**Table of Poisson's ratio, density, Young's modulus and Debye temperature for crystals that contain gallium**

Calculated values of Poisson's ratio, density, Young's modulus and Debye temperature are given for 8 crystals that contain gallium. All calculations were carried out in CP2K at the LDA level.

| crystal | structure | Poisson's ratio | density (g/cm³) | Young's modulus (GPa) | elastic Debye temperature (K) |
|---|---|---|---|---|---|
| AlGaCuAgTe4 | I-4 | 0.33 | 5.791 | 59 | 215 |
| AlGaIn2Sb3As | Amm2 | 0.28 | 5.445 | 71 | 243 |
| GaIn2As3 | P3m1 | 0.28 | 5.615 | 81 | 266 |
| Al3GaSb2As2 | Cmm2 | 0.26 | 4.486 | 94 | 325 |
| ZnAlGaSiAs4 | I-4 | 0.25 | 4.716 | 114 | 369 |
| Ga2InP3 | P3m1 | 0.26 | 4.490 | 116 | 382 |
| GaP | wurtzite | 0.24 | 4.243 | 139 | 443 |
| ScGaIn2O6 | R3 | 0.33 | 6.387 | 197 | 504 |

Crystals with a higher Poisson's ratio tend to have a higher density as well. An exception to this tendency is Al3GaSb2As2: its Poisson's ratio is higher than that of ZnAlGaSiAs4 (0.26 against 0.25), yet its density is lower (4.486 g/cm³ against 4.716 g/cm³). When the table is divided into the 4 crystals that contain indium and the rest, mean values of the density of 5.484 g/cm³ and 4.809 g/cm³ are found. The density ranges from 4.243 g/cm³ for GaP to 6.387 g/cm³ for ScGaIn2O6.